**Density, density of states near the Fermi level and mean nearest-neighbour distance of crystals that contain nitrogen**

I calculated the density, density of states near the Fermi level and mean nearest-neighbour distance of 8 crystals that contain nitrogen with rev-vdW-DF2, using CP2K 2026.2, and collect the results in the table below. Unlike the other columns, the mean atomic mass is not a result of the calculations but is fixed by the formula.

```
crystal     structure  density (g/cm³)  mean atomic mass (u)  DOS within 0.2 eV of the Fermi level (states/eV per atom)  mean nearest-neighbour distance (Å)
MgN2           I4/mmm            2.860                    17                                                        0.5                               1.5800
Os2N3F3            C2            8.177                    60                                                        0.3                               1.8825
AlBPN            P3m1            2.772                    21                                                        0.2                               1.9164
AlGaAsN          P3m1            4.505                    46                                                        0.1                               2.0751
Hf4NbN5          R-3m           12.809                    88                                                        0.3                               2.2329
AlIn3Sb2N2       Cmm2            5.813                    80                                                        0.3                               2.2522
Hf4CN3          Pm-3m           13.622                    96                                                        0.3                               2.2704
La3InN          Pm-3m            6.636                   109                                                        0.5                               2.7878
```

As a rule, though not without exception, a crystal with a larger mean nearest-neighbour distance also has a higher mean atomic mass here. I find a departure from this tendency in AlBPN and Os2N3F3. The mean nearest-neighbour distance is 1.9164 Å for AlBPN and 1.8825 Å for Os2N3F3, so it is larger for AlBPN, yet the mean atomic mass of AlBPN, 21 u, is lower than the 60 u of Os2N3F3. In this set, the mean nearest-neighbour distance is largest for La3InN and smallest for MgN2, at 2.7878 Å and 1.5800 Å respectively.